For 6 crystals of space group I-42m that contain selenium, the band gaps were computed with r2SCAN using VASP, and the results are collected in the following table. The crystal structures used here had previously been relaxed with PBE. The column of mean atomic mass is given for reference and follows from the formula alone.

| crystal | band gap (eV) | mean atomic mass (u) |
|---|---|---|
| ZnAl2Se4 | 2.532 | 62.2 |
| ScZn2CuSe4 | 1.582 | 69.4 |
| Zn2AlCuSe4 | 1.283 | 67.1 |
| In2CdSe4 | 1.142 | 94.0 |
| GaInTl2Se4 | 1.037 | 113.6 |
| In2CuAgSe4 | 0.000 | 89.6 |

An inverse relation between band gap and mean atomic mass is observed: a larger band gap mostly goes with a lower mean atomic mass. Compare ScZn2CuSe4 and Zn2AlCuSe4: the band gap is larger for ScZn2CuSe4 (1.582 eV against 1.283 eV), whereas the mean atomic mass of ScZn2CuSe4 is higher (69.4 u against 67.1 u). This does not follow the tendency. Of the crystals listed, ZnAl2Se4 has the largest band gap, 2.532 eV, and In2CuAgSe4 has the smallest band gap, 0.000 eV.